A comparison of crystals of space group I-4m2 that contain arsenic by density and volume per atom

In the table I have put together the density and volume per atom of 9 crystals of space group I-4m2 that contain arsenic. I calculated every value myself in CP2K 2026.2 at the rev-vdW-DF2 level.

| crystal | density (g/cm³) | volume per atom (Å³) |
|---|---|---|
| In3As2P | 5.09 | 28.577 |
| AlIn2As3 | 4.87 | 27.365 |
| In3AsP2 | 4.86 | 27.409 |
| AlGa2As2N | 4.78 | 19.110 |
| Al2InAsN2 | 4.67 | 16.106 |
| Al2GaAsN2 | 4.31 | 14.557 |
| Al2GaAs3 | 4.08 | 23.628 |
| Al2BAsN2 | 3.77 | 12.315 |
| Al3AsP2 | 2.79 | 21.574 |

At the top of the range for volume per atom is In3As2P with 28.577 Å³, and at the bottom is Al2BAsN2 with 12.315 Å³. Crystals with a higher density mostly have a larger volume per atom as well, though this is a tendency and not a strict rule.

An example that breaks the pattern is Al2GaAsN2 compared with Al3AsP2. Its density (4.31 g/cm³) is higher than that of Al3AsP2 (2.79 g/cm³), and still its volume per atom (14.557 Å³) is smaller than the 21.574 Å³ of Al3AsP2. A further exception in my data is AlGa2As2N compared with Al2GaAs3. Although the density of AlGa2As2N is higher (4.78 g/cm³, against 4.08 g/cm³ for Al2GaAs3), its volume per atom is smaller, at 19.110 Å³ compared with 23.628 Å³. The density follows from the mean atomic mass and the volume per atom: mass in u divided by volume in Å³, times 1.6605, gives the density in g/cm³. The mean volume per atom is 15.522 Å³ among the 4 crystals that contain nitrogen and 25.711 Å³ among those that do not. A similar density does not mean a similar volume per atom here. AlIn2As3 and AlGa2As2N have densities of 4.87 g/cm³ and 4.78 g/cm³, but volumes per atom of 27.365 Å³ and 19.110 Å³.